### Table of maximum atomic spin moment, degree of spin polarisation near the Fermi level, mean nearest-neighbour distance and formation energy for crystals that contain iron

This table records the maximum atomic spin moment, degree of spin polarisation near the Fermi level, mean nearest-neighbour distance and formation energy calculated for 14 crystals that contain iron. Quantum ESPRESSO was used with PBE throughout.

```
crystal              max. spin moment of an atom (μB)  degree of spin polarisation (%)  mean nearest-neighbour distance (Å)  formation energy (eV/atom)
FeCoB (Ima2)                                     2.11                            24.33                               2.1315                      -0.284
Nb3Ga2Fe3C2 (P-4m2)                              2.04                            49.34                               2.1678                      -0.121
FePdPt (P3m1)                                    3.09                            53.06                               2.6400                      -0.135
Fe2Co3Cu3 (P-4m2)                                2.75                            54.74                               2.5036                       0.095
FeCo2Pt2 (I4/mmm)                                2.78                            57.98                               2.5119                      -0.057
MnFeNiPd (Pmmm)                                  3.49                            58.02                               2.6275                      -0.019
Mn3Fe2Ni5 (P4/mmm)                               3.48                            64.10                               2.4991                      -0.008
Al4Fe2CoRh (P4/mmm)                              0.71                            64.30                               2.4896                      -0.561
FeCoPt (I4mm)                                    2.87                            64.97                               2.5243                      -0.081
FeCo7 (Cmm2)                                     2.59                            66.20                               2.4720                       0.015
FeCo3 (P-3m1)                                    2.49                            67.90                               2.4717                       0.045
FeCoNi (I4mm)                                    2.69                            71.35                               2.4863                      -0.009
Fe5CoRh4 (P4/m)                                  3.21                            76.60                               2.5426                      -0.059
LiFeH4 (Cmmm)                                    1.43                            86.44                               1.6386                       0.055
```

The largest mean nearest-neighbour distance in the table, 2.6400 Å, was found for FePdPt. The smallest, 1.6386 Å, was found for LiFeH4. Where the maximum atomic spin moment was larger, the mean nearest-neighbour distance was usually larger too. The tendency did not hold for FeCoB and Al4Fe2CoRh. FeCoB had a maximum atomic spin moment of 2.11 μB and a mean nearest-neighbour distance of 2.1315 Å, while Al4Fe2CoRh had 0.71 μB and 2.4896 Å, so the larger maximum atomic spin moment came with the smaller mean nearest-neighbour distance.